**On the density of states near the Fermi level and maximum atomic spin moment of point defects in crystals that contain oxygen**

In the table that follows, 6 point defects in crystals that contain oxygen are listed together with their density of states near the Fermi level and maximum atomic spin moment. These values were not measured but calculated, with r2SCAN in VASP. Before these calculations, the structures had been relaxed with a different method, PBEsol.

```
crystal  crystal structure                                     defect  DOS within 0.4 eV of the Fermi level (states/eV per atom)  max. spin moment of an atom (μB)
MnInO3            P6_3/mmc  O vacancy (3-fold site), cell of 29 atoms                                                      0.123                             3.788
Cr2CoO4             spinel                 Ga-doped, cell of 28 atoms                                                      0.158                             2.898
VO               rock salt                 Sn-doped, cell of 32 atoms                                                      0.178                             2.459
SrNi4O8               R-3m                  N-doped, cell of 26 atoms                                                      0.336                             1.167
NiAuO2               P-4m2                                     25% Cl                                                      0.434                             1.140
V2CO2                    –          Sc-doped, sheet, cell of 20 atoms                                                      0.445                             0.851
```

Among the crystals of the table, the O vacancy in MnInO3 had the largest maximum atomic spin moment, at 3.788 μB, and Sc-doped V2CO2 the smallest, at 0.851 μB. Ranked by the density of states near the Fermi level, the crystals came in precisely the opposite order to that obtained from the maximum atomic spin moment.